# Computed gap between filled and empty levels and maximum atomic spin moment of point defects in crystals that contain lead

All 9 point defects in crystals that contain lead in the table were run through VASP with mBJ to obtain their gap between filled and empty levels and maximum atomic spin moment. No relaxation was part of these runs. The structures had already been relaxed with r2SCAN.

| crystal | crystal structure | defect | gap between filled and empty levels (eV) | max. spin moment of an atom (μB) |
|---|---|---|---|---|
| Pb2SO5 | C2/m | 25% In | 2.53 | 0.6 |
| PbF2 | Pnma | F vacancy (4-fold site), cell of 23 atoms | 1.83 | 0.2 |
| Ba2ZrPbO6 | I4/m | 16.7% N | 1.74 | 0.6 |
| Rb2PbCl6 | Fm-3m | H interstitial, cell of 37 atoms | 1.48 | 0.4 |
| PbTiO3 | P4mm | 25% Ga | 1.21 | 0.4 |
| PbSnS2 | Amm2 | S-on-Pb antisite, cell of 24 atoms | 0.40 | 0.8 |
| Li2GePbS4 | I-42m | Sb-doped, cell of 32 atoms | 0.37 | 0.2 |
| PbTe | rock salt | Mo-doped, cell of 32 atoms | 0.00 | 3.0 |
| WPbO4 | P2_13 | V-doped, cell of 24 atoms | 0.00 | 0.5 |

Plotted against each other, gap between filled and empty levels and maximum atomic spin moment scatter without a clear trend in this set.